**Volume per atom and density of states near the Fermi level of crystals of space group Pmmm that contain silicon**

For this table I ran Quantum ESPRESSO 7.5 with PBE on 16 crystals of space group Pmmm that contain silicon and took their volume per atom and density of states near the Fermi level from the output. The column with the mean atomic mass is taken from the formula, not from the calculations. The volumes here are from PBE, which usually overestimates them slightly and so underestimates the densities.

\begin{tabular}{lrrr}
\hline
crystal & mean atomic mass (u) & volume per atom (Å³) & DOS within 0.2 eV of the Fermi level (states/eV per atom) \\
\hline
Ti3VSi4 & 38.36 & 14.22 & 0.647 \\
TiVSi2 & 38.74 & 13.80 & 0.697 \\
Ti3NbSi4 & 43.61 & 14.99 & 0.618 \\
ZrTi2VSi4 & 43.78 & 15.08 & 0.597 \\
TiNbSi2 & 49.24 & 15.28 & 0.604 \\
V2SiGe & 50.65 & 13.75 & 0.731 \\
HfTi2VSi4 & 54.69 & 14.98 & 0.607 \\
Ti3NbSi2Ge2 & 54.74 & 15.76 & 0.625 \\
TiNbSiGe & 60.37 & 15.99 & 0.610 \\
CoRuMo2Si2 & 68.01 & 15.45 & 0.667 \\
TiTaSi2 & 71.25 & 15.25 & 0.553 \\
Hf2TiMoSi4 & 76.64 & 16.04 & 0.607 \\
ZrHfSi2 & 81.47 & 17.98 & 0.464 \\
ZrHf2MoSi4 & 82.06 & 16.94 & 0.578 \\
ZrTaSi2 & 82.09 & 16.96 & 0.527 \\
Hf2SiGe & 114.42 & 18.40 & 0.444 \\
\hline
\end{tabular}

The volume per atom ranges from 13.75 Å³ for V2SiGe up to 18.40 Å³ for Hf2SiGe. I see a general trend: a larger volume per atom usually comes with a higher mean atomic mass. Compare Ti3NbSi4 with V2SiGe. The volume per atom of Ti3NbSi4 is 14.99 Å³, that of V2SiGe 13.75 Å³, but the mean atomic mass of Ti3NbSi4, 43.61 u, is lower than that of V2SiGe, 50.65 u. Among the 5 crystals that contain vanadium, the mean volume per atom is 14.37 Å³, compared with 16.28 Å³ for the remaining ones. For the series TiVSi2 13.80 Å³, TiNbSi2 15.28 Å³, TiTaSi2 15.25 Å³, the volume per atom changes direction along the group.